Listed here are 12 crystals that contain aluminium together with their band gap and volume per atom. The values were computed with r2SCAN in VASP. The calculations do not establish that every one of these crystals can be produced. Some of them exist only on paper.

```
crystal	band gap (eV)	volume per atom (Å³)
Ta3Nb3AlPt (R3)	0.00	17.305
Ta3Nb3Al4 (Amm2)	0.00	16.937
Al4Sb3N (Cm)	0.00	23.462
Al3Cu2Ag (P2/m)	0.00	14.259
AlCu (P4/mmm)	0.00	12.943
Ti2AlCu (Cmmm)	0.00	15.076
TaAl2Pt (I4/mmm)	0.00	15.614
Al5Ni3CuRh (P4mm)	0.00	12.271
AlB2PN2 (I-4m2)	1.43	9.351
Al2CdS2O2 (Imma)	1.70	14.275
YAlInN3 (Imm2)	1.85	11.973
AlB2N3 (Imm2)	3.68	7.265
```

- The volume per atom ranges from 7.265 Å³ for AlB2N3 to 23.462 Å³ for Al4Sb3N.
- In general, the band gap is smaller where the volume per atom is larger.
- An exception is found in Al2CdS2O2 and Al5Ni3CuRh: the volume per atom of Al2CdS2O2 is larger (14.275 Å³ against 12.271 Å³), but its band gap of 1.70 eV is larger than the 0.00 eV of Al5Ni3CuRh.